Distance to the site's neighbours and gap between filled and empty levels of selenium-doped crystals that contain sulfur

For 14 selenium-doped crystals that contain sulfur, the distance to the site's neighbours and gap between filled and empty levels given here were computed at the r2SCAN+D3(BJ) level using the unnamed plane-wave code.

```
crystal,crystal structure,defect,mean distance to neighbours (Å),gap between filled and empty levels (eV)
Bi3Te2S,P-3m1,"Se-doped, cell of 48 atoms",2.89,0.02
InSbS,C2/m,"Se-doped, cell of 36 atoms",2.67,1.21
Sc2S3,Fddd,"Se-doped, cell of 40 atoms",2.66,1.27
Sb2S3,Pnma,"Se-doped, cell of 40 atoms",2.66,1.46
ZrHfTiS6,P3m1,"Se-doped, cell of 36 atoms",2.58,0.69
As2S3,C2/m,"Se-doped, cell of 30 atoms",2.57,0.00
Mo4Te3S5,P3m1,"Se-doped, cell of 48 atoms",2.55,0.00
TiS2,CdI2 type,"Se-doped, cell of 27 atoms",2.55,0.09
Mo2SBr2,Cmcm,"Se-doped, cell of 30 atoms",2.54,0.00
WMoS4,Cm,"Se-doped, cell of 36 atoms",2.52,1.03
ZnAg2SiS4,Pc,"Se-doped, cell of 32 atoms",2.50,2.23
CdCu2SiS4,Pmn2_1,"Se-doped, cell of 32 atoms",2.43,1.46
SiS2,CdI2 type,"Se-doped, cell of 54 atoms",2.42,1.60
Zn2In2S5,R3m,"Se-doped, cell of 36 atoms",2.33,0.40
```

- Of all entries, Se-doped Bi3Te2S shows the largest distance to the site's neighbours (2.89 Å). At the other end stands Se-doped Zn2In2S5, with 2.33 Å.
- The distance to the site's neighbours and the gap between filled and empty levels appear to be unrelated for the crystals considered here.
- Averaged over the 3 crystals that contain silicon, the distance to the site's neighbours is 2.45 Å. The remaining crystals average 2.59 Å.